Density of states near the Fermi level, lattice parameter a and Fermi velocity were calculated for 8 crystals with the half-Heusler structure with PBE in GPAW and are collected below. The mean atomic mass needs no calculation and is given from the formula.

```
crystal  mean atomic mass (u)  DOS within 0.2 eV of the Fermi level (states/eV per atom)  a (Å)  mean Fermi velocity (×10⁵ m/s)
MnCoSe                   64.3                                                      0.610   5.63                           2.711
MnCoTe                   80.5                                                      0.449   5.85                           4.309
AlCoCu                   49.8                                                      1.054   5.55                           2.569
NiSiGe                   53.1                                                      0.340   5.61                           7.658
NaScSn                   62.2                                                      0.239   6.79                           4.138
MgCuSb                   69.9                                                      0.152   6.25                           6.606
MnCoS                    48.6                                                      0.706   5.45                           2.225
VRuSi                    60.0                                                      1.554   5.72                           2.197
```

In most rows a higher mean atomic mass goes with a larger lattice parameter a. Exception: MnCoTe has the higher mean atomic mass (80.5 u vs 62.2 u for NaScSn), but its lattice parameter a is smaller (5.85 Å vs 6.79 Å). Crystals that contain cobalt: 4, mean lattice parameter a 5.62 Å. All others: mean 6.09 Å. Range of lattice parameter a: from 5.45 Å for MnCoS to 6.79 Å for NaScSn.